Below are calculated values of the formation energy and minimum direct gap for 10 crystals that contain aluminium, obtained with PBE in ABINIT 10.8.3. Unlike the other columns, the mean atomic mass comes straight from the chemical formula and was not calculated.

| crystal | structure | formation energy (eV/atom) | minimum direct gap (eV) | mean atomic mass (u) |
|---|---|---|---|---|
| AlN | rock salt | -1.25 | 5.4 | 20.49 |
| LiAlO2 | P4_12_12 | -2.71 | 4.7 | 16.48 |
| LuAlBi2O6 | R3 | -2.09 | 3.2 | 71.59 |
| AlGaO3 | Cm | -2.37 | 3.1 | 28.94 |
| ScAl2InO6 | P-3m1 | -2.73 | 3.0 | 30.97 |
| Al5GaAsP5 | Cm | -0.58 | 1.8 | 36.20 |
| AlIn3O6 | R3 | -1.82 | 1.7 | 46.74 |
| Al2Ga3As3P2 | R3m | -0.45 | 0.9 | 54.98 |
| Al2GaIn3N6 | Cm | -0.42 | 0.8 | 46.02 |
| Al2SbAs | R3m | -0.29 | 0.4 | 62.66 |

Al2SbAs stands out with the highest formation energy, -0.29 eV/atom, whereas the lowest value, -2.73 eV/atom, is found for ScAl2InO6. The minimum direct gap and the formation energy broadly move in opposite directions: a larger minimum direct gap usually comes with a lower formation energy.

AlN and ScAl2InO6 go against this tendency: with a minimum direct gap of 5.4 eV, AlN exceeds ScAl2InO6 (3.0 eV) in this respect, yet its formation energy, -1.25 eV/atom, is higher than that of ScAl2InO6, -2.73 eV/atom. Taken as a group, the 5 crystals that contain oxygen average -2.34 eV/atom in formation energy, against -0.60 eV/atom for all other entries. Calculations of this kind do not show whether all of these crystals can be made, and some of them exist only on paper.